# Table of band gap, electron affinity and ionisation energy for films that contain gallium

The table below lists the band gap, electron affinity and ionisation energy of 9 films that contain gallium. All values were calculated with PBEsol in SIESTA. For the geometry, structures that had previously been relaxed with PBE were used.

<table>
<tr><th>crystal</th><th>crystal structure</th><th>film</th><th>band gap (eV)</th><th>electron affinity (eV)</th><th>ionisation energy (eV)</th></tr>
<tr><td>Sc2GaN3(010)</td><td>Immm</td><td>4.5 Å</td><td>1.275</td><td>2.69</td><td>3.963</td></tr>
<tr><td>NbGaC2(10-10)</td><td>P6_3mc</td><td>11.9 Å</td><td>0.293</td><td>3.12</td><td>3.415</td></tr>
<tr><td>GaAlAs2(11-20)</td><td>P3m1</td><td>10.1 Å</td><td>1.369</td><td>3.87</td><td>5.239</td></tr>
<tr><td>GaInO3(0001)</td><td>R-3</td><td>4.8 Å</td><td>1.250</td><td>4.05</td><td>5.305</td></tr>
<tr><td>GaP(110)</td><td>zinc blende</td><td>15.6 Å</td><td>1.082</td><td>4.08</td><td>5.165</td></tr>
<tr><td>AlGa5P6(010)</td><td>Cm</td><td>11.7 Å</td><td>1.082</td><td>4.18</td><td>5.266</td></tr>
<tr><td>GaN(110)</td><td>zinc blende</td><td>8.0 Å</td><td>1.436</td><td>4.23</td><td>5.671</td></tr>
<tr><td>AlGa2As3(11-20)</td><td>P3m1</td><td>6.1 Å</td><td>0.338</td><td>4.80</td><td>5.136</td></tr>
<tr><td>AlGaO3(11-20)</td><td>R-3</td><td>7.4 Å</td><td>2.126</td><td>4.94</td><td>7.066</td></tr>
</table>

Of all the crystals in the table, AlGaO3(11-20) had the largest band gap (2.126 eV), and NbGaC2(10-10) had the smallest band gap (0.293 eV). I found that a larger band gap usually went together with a higher ionisation energy. An exception to this was Sc2GaN3(010): its band gap (1.275 eV) was larger than that of AlGa5P6(010) (1.082 eV), but its ionisation energy (3.963 eV) was lower than that of AlGa5P6(010) (5.266 eV).